Computed volume per atom and density of selected crystals of three elements

Calculations with PBE in VASP 6.6.1 were carried out for 13 crystals of three elements, and the resulting volume per atom and density are collected below.

```
crystal    structure  volume per atom (Å³)  density (g/cm³)
HfNbO4        P4/mmm                10.650              8.7
CoPdB2        P2_1/m                 9.262              8.4
Nb4C3N          Fmm2                11.420              7.7
In7Cu4Sn       P-43m                21.898              7.4
AlIn3O6          R32                12.042              6.4
ZnSnN2        Pna2_1                13.939              6.3
SrGa2In2        Imm2                26.138              5.8
Hf2Si3Ge5        R3m                24.340              5.5
MnCd3S4         Amm2                25.012              4.3
CaLiY6         P-6m2                32.230              3.7
K2AgAs          Cmcm                30.910              3.5
Ca3MgO4        Pm-3m                13.152              3.3
NaBS2         Pmc2_1                22.204              1.8
```

On the whole, the density is lower where the volume per atom is larger, although the tendency is not strict. The tendency does not hold for SrGa2In2 compared with Ca3MgO4. With volume per atom values of 26.138 Å³ and 13.152 Å³, their densities are 5.8 g/cm³ and 3.3 g/cm³, so the density of SrGa2In2 is higher. Since density equals mean atomic mass over volume per atom, the heavier atoms of SrGa2In2 (91 u, compared with 26 u for Ca3MgO4) make it the denser crystal, even though its volume per atom is larger. The tendency is also broken by CaLiY6 and NaBS2: the volume per atom is larger for CaLiY6 (32.230 Å³) than for NaBS2 (22.204 Å³), yet the density of CaLiY6, 3.7 g/cm³, is higher than the 1.8 g/cm³ found for NaBS2. The mean atomic mass is 73 u for CaLiY6 and 24 u for NaBS2. This difference is why CaLiY6 is denser although its volume per atom is larger: density is mean atomic mass divided by volume per atom. Although the volume per atom is almost equal for In7Cu4Sn and NaBS2 (21.898 Å³ against 22.204 Å³), the density differs clearly, at 7.4 g/cm³ and 1.8 g/cm³. Values of the density range from 1.8 g/cm³ for NaBS2 to 8.7 g/cm³ for HfNbO4.